## The lattice parameter c and density of states near the Fermi level of crystals of space group P2/m that contain copper

In this section we turn to 6 crystals of space group P2/m that contain copper, whose lattice parameter c and density of states near the Fermi level were calculated with r2SCAN using GPAW and are set out in the table below.

\begin{tabular}{lrr}
\hline
crystal & c (Å) & DOS within 0.2 eV of the Fermi level (states/eV per atom) \\
\hline
InCuAu2Sn4 & 7.7613 & 0.39 \\
CuAu3Sn4 & 7.4262 & 0.32 \\
Al6Cu2Rh & 6.9113 & 0.30 \\
Al6Cu2Ir & 6.8996 & 0.31 \\
Al3Cu2Ag & 6.7712 & 0.29 \\
AlCu & 6.6586 & 0.30 \\
\hline
\end{tabular}

Of the crystals listed, InCuAu2Sn4 has the largest lattice parameter c, 7.7613 Å, and AlCu the smallest, at 6.6586 Å. The density of states near the Fermi level broadly follows the lattice parameter c, so that crystals whose lattice parameter c is larger tend to have a density of states near the Fermi level that is higher too. A departure from this tendency is seen for Al6Cu2Rh and Al6Cu2Ir. Of the two, Al6Cu2Rh has the larger lattice parameter c, 6.9113 Å compared with 6.8996 Å, whereas its density of states near the Fermi level, 0.30 states/eV per atom, is lower than the 0.31 states/eV per atom of Al6Cu2Ir.